**Computed change in volume per atom and distance to the site's neighbours across point defects in crystals that contain nitrogen**

This entry collects 13 point defects in crystals that contain nitrogen. For each one, the change in volume per atom and distance to the site's neighbours were calculated with MACE-MPA-0, and the runs were done in MACE 0.3.16.

| crystal | crystal structure | defect | change in volume (%) | mean distance to neighbours (Å) |
|---|---|---|---|---|
| In4Sb3N | P-4m2 | 6.25% Cd | 0.005 | 2.45 |
| TiTaCN | R3m | 14.3% P | 3.059 | 2.35 |
| TaNbN2 | Pmm2 | 6.25% C | 0.372 | 2.23 |
| Sn3N4 | P31c | Bi-doped, cell of 28 atoms | 1.495 | 2.21 |
| Si3N4 | I-43d | Bi-doped, cell of 28 atoms | 6.588 | 2.20 |
| Ga4In2As3N3 | P3m1 | 16.7% C | −0.159 | 2.20 |
| CuPN2 | I-42d | Ni-doped, cell of 64 atoms | 0.043 | 2.11 |
| Ga3InN4 | P3m1 | 25% O | 5.176 | 2.09 |
| AlGa2N3 | Imm2 | 10% Sn | 2.720 | 2.09 |
| AlGa5N6 | P3m1 | 16.7% O | 2.705 | 2.08 |
| Al2InN3 | Cmc2_1 | Mg-doped, cell of 24 atoms | 1.656 | 2.07 |
| Al5InN6 | P31m | Zn-doped, cell of 36 atoms | 0.505 | 2.07 |
| GaN | zinc blende | Si-doped, cell of 32 atoms | −1.472 | 1.79 |

At 6.588 %, Bi-doped Si3N4 tops the table in change in volume per atom, while Si-doped GaN sits at the bottom with −1.472 %. Within this table, the distance to the site's neighbours and the change in volume per atom look unrelated. Ga3InN4 with 25% O and Mg-doped Al2InN3 are almost equal in distance to the site's neighbours, at 2.09 Å and 2.07 Å. In change in volume per atom they are clearly apart, at 5.176 % and 1.656 %.